## Densities of crystals of space group Pm

This table reports the densities of 9 crystals of space group Pm, calculated with r2SCAN+D3(BJ) using VASP. The mean atomic mass is not a calculated result but follows directly from the chemical formula.

| crystal | mean atomic mass (u) | density (g/cm³) |
|---|---|---|
| W4As4IBr3 | 117 | 8.8 |
| TaWSe2S2 | 98 | 8.1 |
| W3MoTeSe3S4 | 95 | 8.0 |
| Hf2ReWSe3S5 | 94 | 7.5 |
| Hf2P3I3 | 104 | 6.5 |
| CuSn5O6 | 63 | 6.1 |
| YTaSe3S3 | 75 | 5.7 |
| Ti4Te3Se5 | 81 | 5.5 |
| Sb8TeSe5S6 | 84 | 5.3 |

With 8.8 g/cm³, W4As4IBr3 shows the highest density in the table, while the lowest density, 5.3 g/cm³, belongs to Sb8TeSe5S6. In most cases, a higher density goes together with a higher mean atomic mass. An exception is CuSn5O6: its density (6.1 g/cm³) is higher than that of Sb8TeSe5S6 (5.3 g/cm³), yet its mean atomic mass, 63 u, is lower than that of Sb8TeSe5S6 (84 u). Although its atoms are heavier, Sb8TeSe5S6 is the less dense of the two, because they take up more room, with a volume per atom of 26.52 Å³ against 17.01 Å³ for CuSn5O6. Density is the mean atomic mass divided by the volume per atom, and here the difference in volume outweighs the difference in mass.